**Computed minimum direct gaps across crystals of space group Cmcm**

Here we look at 7 crystals of space group Cmcm. Their minimum direct gaps were calculated in VASP with LDA, and the table below shows the results. Before these calculations, all structures were relaxed with a different method, PBEsol. Keep in mind that the mean atomic mass needs no calculation at all: the formula alone determines it.

```
crystal	minimum direct gap (eV)	mean atomic mass (u)
NaIO2F2	4.25	36.6
NaIBr2O2	1.99	56.9
NaICl2O2	2.82	42.1
InBr	0.92	97.4
NaH2IO2	2.38	30.7
RbAuO2	1.87	78.6
AgNbO3	0.86	49.8
```

Of all the crystals here, NaIO2F2 has the largest minimum direct gap (4.25 eV), while AgNbO3 has the smallest (0.86 eV). Crystals with a higher mean atomic mass tend to have a smaller minimum direct gap. Contrary to this tendency, RbAuO2 has a higher mean atomic mass than AgNbO3 (78.6 u against 49.8 u), while its minimum direct gap is larger (1.87 eV against 0.86 eV).